## Table of distance to the site's neighbours, change in volume per atom and density of states near the Fermi level for point defects in crystals that contain zirconium

This table collects our r2SCAN results for the distance to the site's neighbours, change in volume per atom and density of states near the Fermi level of 7 point defects in crystals that contain zirconium. We run all calculations in the unnamed plane-wave code.

```
crystal	crystal structure	defect	mean distance to neighbours (Å)	change in volume (%)	DOS within 0.4 eV of the Fermi level (states/eV per atom)
ZrNi3	P6_3/mmc	Al-doped, cell of 24 atoms	2.663	1.87	0.462
ZrPd7As2	I4/mmm	Pt-doped, cell of 30 atoms	2.844	0.07	0.417
Zr4HfTiN6	Cm	16.7% Se	2.565	12.02	0.372
ZrTiPt2Si4	Pm	25% Au	2.725	2.01	0.364
Zr4Hf3N7	C2/m	O-doped, cell of 28 atoms	2.349	0.03	0.306
ZrHfH4	Imma	Nb-doped, cell of 24 atoms	2.001	-1.82	0.267
ZrTa2C3	P-3m1	Sc-doped, cell of 24 atoms	2.320	-0.46	0.260
```

As a tendency, the table pairs a larger distance to the site's neighbours with a larger change in volume per atom. The tendency does not hold for Pt-doped ZrPd7As2 and Zr4HfTiN6 with 16.7% Se. Although Pt-doped ZrPd7As2 has the larger distance to the site's neighbours of the two, 2.844 Å against 2.565 Å, its change in volume per atom of 0.07 % is smaller than the 12.02 % of Zr4HfTiN6 with 16.7% Se. The change in volume per atom ranges from −1.82 % for Nb-doped ZrHfH4 to 12.02 % for Zr4HfTiN6 with 16.7% Se.